The table that follows reports the maximum zone-centre phonon frequency without LO shift, elastic constant C11 and lattice parameter a of 14 crystals with the spinel structure, each calculated with MACE-MPA-0 in MACE.

| crystal | max. phonon at Γ, no LO shift (cm⁻¹) | C11 (GPa) | a (Å) |
|---|---|---|---|
| Lu2ZnS4 | 352 | 100.2 | 10.8339 |
| CaLu2S4 | 325 | 70.0 | 11.3000 |
| Ti2CoO4 | 489 | 224.6 | 8.5241 |
| CuRh2Te4 | 206 | 110.4 | 11.0655 |
| In2CuO4 | 476 | 150.8 | 9.0415 |
| CaMn2Se4 | 242 | 60.8 | 11.2113 |
| MgNi2O4 | 558 | 151.0 | 8.3419 |
| FeNi2Te4 | 246 | 116.6 | 10.6369 |
| Co2CuTe4 | 248 | 111.8 | 10.7450 |
| Hf2SiN4 | 790 | 439.9 | 8.6481 |
| Mg2SiO4 | 770 | 285.5 | 8.1771 |
| CdNi2O4 | 583 | 174.3 | 8.5923 |
| CaY2Se4 | 206 | 46.0 | 12.0692 |
| FeCo2S4 | 370 | 258.3 | 9.2909 |

As a rule, though not without exceptions, a higher elastic constant C11 goes along with a smaller lattice parameter a in this set. Compare Hf2SiN4 with MgNi2O4. The elastic constant C11 is higher for Hf2SiN4 (439.9 GPa against 151.0 GPa), but the lattice parameter a of Hf2SiN4 is larger (8.6481 Å against 8.3419 Å). Among these crystals, Hf2SiN4 has the highest elastic constant C11 at 439.9 GPa, while CaY2Se4 has the lowest at 46.0 GPa. The mean elastic constant C11 is 58.9 GPa among the 3 crystals that contain calcium and 193.0 GPa among the rest.